### Calculated change in volume per atom and density of states near the Fermi level of cobalt-doped crystals

This table holds change in volume per atom and density of states near the Fermi level for 18 cobalt-doped crystals. The calculations used PBE as implemented in the unnamed code.

| crystal | crystal structure | defect | change in volume (%) | DOS within 0.4 eV of the Fermi level (states/eV per atom) |
|---|---|---|---|---|
| Ni2PdPtSi4 | Pm | Co-doped, cell of 32 atoms | −1.73 | 0.30 |
| Ni4Si3Ge | Pm | Co-doped, cell of 32 atoms | −0.17 | 0.38 |
| Ni2Pt2Si3Ge | P4mm | Co-doped, −2% biaxial strain in the (001) plane, cell of 32 atoms | 0.49 | 0.31 |
| Cu2Sb | P4/nmm | Co-doped, −1.5% biaxial strain in the (001) plane, cell of 24 atoms | −0.68 | 0.37 |
| Au | fcc | Co-doped, cell of 27 atoms | −1.08 | 0.43 |
| AlCu2Ag | Cmmm | Co-doped, cell of 32 atoms | −0.44 | 0.34 |
| KMn2As2 | I4/mmm | Co-doped, cell of 25 atoms | −0.38 | 0.56 |
| CuAsS | Pnma | Co-doped, cell of 24 atoms | −0.89 | 0.19 |
| Ni3PtSi2Ge2 | Amm2 | Co-doped, cell of 32 atoms | −0.32 | 0.26 |
| Pt3IrSi4 | Pm | Co-doped, cell of 32 atoms | −1.09 | 0.24 |
| ZrTi2PdSi4 | Pm | Co-doped, cell of 32 atoms | −1.70 | 0.61 |
| PtRu5 | P-6m2 | Co-doped, +1.5% biaxial strain in the (0001) plane, cell of 24 atoms | −0.56 | 1.05 |
| LaCu2Si2 | I4/mmm | Co-doped, cell of 25 atoms | −0.63 | 0.37 |
| TiNi2PtSi4 | Pm | Co-doped, cell of 32 atoms | −0.19 | 0.57 |
| TiPt | Pmma | Co-doped, cell of 32 atoms | −0.85 | 1.04 |
| Os | hcp | Co-doped, cell of 36 atoms | −0.62 | 0.63 |
| Al3NiCu2 | P2/m | Co-doped, cell of 24 atoms | −0.30 | 0.24 |
| SiGe2Sn | Pm | Co-doped, cell of 24 atoms | −1.72 | 0.25 |

Sorted by density of states near the Fermi level, the crystals show no clear pattern in change in volume per atom.